Crystals of two elements: mean nearest-neighbour distance and density

This table covers mean nearest-neighbour distance and density for 17 crystals of two elements. The numbers come from calculations. They were run in UPET with PET-MAD-S 1.6. The atomic mass values are not results of the calculations. They follow from the composition in the formula.

```
crystal     structure  mean atomic mass (u)  mean nearest-neighbour distance (Å)  density (g/cm³)
SnO2           P6_222                    50                               1.9239              3.7
NbN          wurtzite                    53                               1.9810              6.8
W2C              Pbcn                   127                               2.1107             16.9
CuSe         wurtzite                    71                               2.3565              5.9
PtSi            P2_13                   112                               2.4491             12.4
PdSe2            Pa-3                    88                               2.4629              7.1
ZnCu2            C2/m                    64                               2.5539              8.8
Hg2C     antifluorite                   138                               2.6063             12.6
TaRu             R-3m                   141                               2.6951             14.5
TiAl             P2/m                    37                               2.7317              3.8
TaMo           P4/nmm                   138                               2.7597             13.7
Mg2Zn    antifluorite                    38                               2.7853              2.8
Si2Sn    antifluorite                    58                               2.8074              4.3
Zr3In          I4/mmm                    97                               3.0909              7.2
Sc3Pb          I4/mmm                    86                               3.0939              6.0
LaTe        NiAs type                   133                               3.2773              6.3
Rb2Te    antifluorite                   100                               3.6895              3.2
```

The density and the mean atomic mass tend to rise together. A higher density usually comes with a higher mean atomic mass. Some crystals may not follow. Not every pair fits. NbN has the higher density, 6.8 g/cm³ compared with 3.2 g/cm³ for Rb2Te. Its mean atomic mass, 53 u, is lower than the 100 u of Rb2Te. Density depends on two things: mean atomic mass and volume per atom. Rb2Te wins on mass, since its atoms are heavier. It loses on volume, at 51.551 Å³ against 13.081 Å³ for NbN. The volume wins, so Rb2Te is less dense. W2C has the highest density in the table, at 16.9 g/cm³. Mg2Zn has the lowest, at 2.8 g/cm³.